**Films with (100) faces: maximum atomic spin moment and density of states near the Fermi level**

The following table contains calculated values: the maximum atomic spin moment and density of states near the Fermi level of 15 films with (100) faces, obtained with PBE in GPAW.

| crystal | crystal structure | film | max. spin moment of an atom (μB) | DOS within 0.2 eV of the Fermi level (states/eV per atom) |
|---|---|---|---|---|
| TaVO4(100) | Cmmm | 6.6 Å | 1.528 | 0.28 |
| VWO4(100) | Cmmm | 6.6 Å | 1.330 | 0.29 |
| ZrCoH3(100) | Cmcm | 7.1 Å | 0.746 | 0.43 |
| LiFeAs(100) | – | 8 Å, Li at the surface | 2.082 | 0.62 |
| MnGeSn(100) | P4/nmm | 6.5 Å | 2.688 | 0.64 |
| NbMnGe2Sn2(100) | – | 8 Å, Sn at the surface | 2.374 | 0.66 |
| NbCr3C4(100) | C2/m | 9.6 Å | 1.443 | 0.67 |
| Ti5Al9Ag6(100) | – | 10 Å, Ag at the surface | 0.613 | 0.75 |
| MgMnGe(100) | P4/nmm | 9.7 Å | 2.906 | 0.76 |
| VAl3(100) | I4/mmm | 3.8 Å | 1.360 | 0.77 |
| TaMn(100) | Cmmm | 9.6 Å | 3.473 | 0.84 |
| FeNi(100) | C2/m | 16.4 Å | 2.805 | 0.98 |
| FeNi3(100) | I4/mmm | 3.5 Å | 2.971 | 1.27 |
| Co3Ni2RhIr2(100) | – | 10 Å, Rh at the surface | 1.830 | 1.30 |
| Ni3Cu(100) | I4/mmm | 3.5 Å | 0.715 | 1.56 |

The maximum atomic spin moment ranges from 0.613 μB for Ti5Al9Ag6(100) to 3.473 μB for TaMn(100). For this set, the maximum atomic spin moment and the density of states near the Fermi level appear to be unrelated.